**Table: net spin moment per atom and band gap of crystals of four elements**

The following table covers 11 crystals of four elements. It shows their calculated net spin moment per atom and band gap, obtained with HSEsol in the unnamed code. Before these calculations, each structure had been relaxed with r2SCAN. Unlike the other columns, the mean atomic mass was not computed. It is simply read off from the formula.

```
crystal             mean atomic mass (u)  net moment per atom (μB)  band gap (eV)
LaMnBiO (P4/nmm)                  104.71                      0.00          1.027
LaMnSbO (P4/nmm)                   82.90                      0.00          1.210
Ba2GaOsO6 (Fm-3m)                  63.06                      0.30          1.892
LaMnPO (P4/nmm)                    60.21                      0.00          1.780
Ba2ZrRuO6 (P4/mmm)                 56.29                      0.21          0.000
HfTi2VO8 (Pm)                      37.76                      0.08          2.711
Ni2GeO4F2 (Pnma)                   32.45                      0.22          2.067
TiNbCr2O8 (Cmmm)                   31.06                      0.42          0.000
Cr2GeO4F2 (Pnma)                   30.96                      0.67          4.218
V2GeO4F2 (Pnma)                    30.72                      0.44          2.566
LiNiP2O7 (C2)                      21.78                      0.09          1.468
```

The 3 crystals that contain germanium have a mean net spin moment per atom of 0.44 μB. For the rest, the mean is 0.14 μB. The net spin moment per atom and the mean atomic mass tend to move in opposite directions. A crystal with a larger net spin moment per atom usually has a lower mean atomic mass. The tendency does not hold everywhere. Take Ba2GaOsO6 and HfTi2VO8. The net spin moment per atom of Ba2GaOsO6 is 0.30 μB and that of HfTi2VO8 is 0.08 μB, so Ba2GaOsO6 has the larger net spin moment per atom. Even so, the mean atomic mass of Ba2GaOsO6 is higher than that of HfTi2VO8, 63.06 u compared with 37.76 u.